Crystals that contain iron: calculated net spin moment per atom and magnetocrystalline anisotropy energy

The net spin moment per atom and magnetocrystalline anisotropy energy given below for 11 crystals that contain iron come from calculations with r2SCAN in the unnamed code.

| crystal | structure | net moment per atom (μB) | magnetic anisotropy, positive for an easy axis (meV/atom) |
|---|---|---|---|
| Fe6Ge2B | P-62m | 1.53 | 0.009 |
| Fe6SiGeB | P-6 | 1.51 | −0.003 |
| FeCo2Si | Heusler | 1.50 | 0.000 |
| Fe6Si2B | P-62m | 1.49 | 0.000 |
| ZnFeCo2 | Heusler | 1.38 | 0.000 |
| ZnFe2Co4Si | P4/nmm | 1.32 | 0.010 |
| ZnFe2Co4Si | P4/mmm | 1.28 | −0.013 |
| FeCu3Se2S2 | P-42m | 0.38 | −0.012 |
| FeCu3Se4 | P-43m | 0.38 | 0.000 |
| FeCu3Se2S2 | Cmm2 | 0.38 | 0.093 |
| FeCu3S4 | P-43m | 0.38 | 0.000 |

The highest magnetocrystalline anisotropy energy in the table belongs to FeCu3Se2S2 (Cmm2), at 0.093 meV/atom, while ZnFe2Co4Si (P4/mmm) has the lowest, at −0.013 meV/atom. Within this table, the net spin moment per atom and the magnetocrystalline anisotropy energy show no clear relation to each other. The 3 crystals that contain selenium have a mean magnetocrystalline anisotropy energy of 0.027 meV/atom, compared with 0.000 meV/atom for the others.